### Computed values of band gap, density, electronic permittivity and static permittivity: crystals of space group C2/m

Calculations with PBE+D3(BJ) in the unnamed plane-wave code gave the band gap, density, electronic permittivity and static permittivity shown here for 10 crystals of space group C2/m.

```
crystal,band gap (eV),density (g/cm³),electronic relative permittivity,static relative permittivity
YCl3,4.557,2.68,2.9,6
LuCl3,4.758,4.06,3.0,6
AlCl3,5.125,2.46,3.1,6
MgCdCl4,3.922,3.25,3.2,6
MgZnCl4,4.391,2.94,3.2,7
ZnCdCl4,3.670,3.81,3.5,9
AlBr3,3.571,4.08,3.8,7
CdHgCl4,2.332,4.91,3.8,8
SbBr3,2.190,4.41,5.2,16
NbS2Br2,1.313,4.41,6.0,7
```

Where the band gap is larger, the electronic permittivity is mostly lower. The tendency does not hold in every case. Compare AlCl3 and YCl3: the former has the larger band gap (5.125 eV against 4.557 eV), but its electronic permittivity is higher (3.1 against 2.9). NbS2Br2 has the smallest band gap in the table, at 1.313 eV. The largest band gap, 5.125 eV, is found for AlCl3.